For 7 crystals of space group I4/m, the birefringence and static permittivity were calculated with PBEsol in Quantum ESPRESSO, and the table gathers the results.

\begin{tabular}{lrr}
\hline
crystal & birefringence, extraordinary less ordinary index & static relative permittivity \\
\hline
Sr2TaGaO6 & 0.015 & 27.1 \\
Ba2CaTeO6 & 0.006 & 18.3 \\
Sr2ZrTiO6 & 0.019 & 78.0 \\
Ba2ZrPbO6 & 0.026 & 29.6 \\
Ba2CaWO6 & 0.015 & 26.6 \\
Sr2TaInO6 & 0.028 & 27.8 \\
Sr2TiSnO6 & 0.019 & 31.2 \\
\hline
\end{tabular}

A higher birefringence generally goes with a higher static permittivity here, although individual crystals may not follow it. Sr2TaInO6 and Sr2ZrTiO6 do not fit the pattern. The birefringence of Sr2TaInO6, 0.028, is higher than that of Sr2ZrTiO6, 0.019, but its static permittivity is lower: 27.8 versus 78.0. Of all the crystals listed, Sr2ZrTiO6 has the highest static permittivity (78.0) and Ba2CaTeO6 the lowest static permittivity (18.3).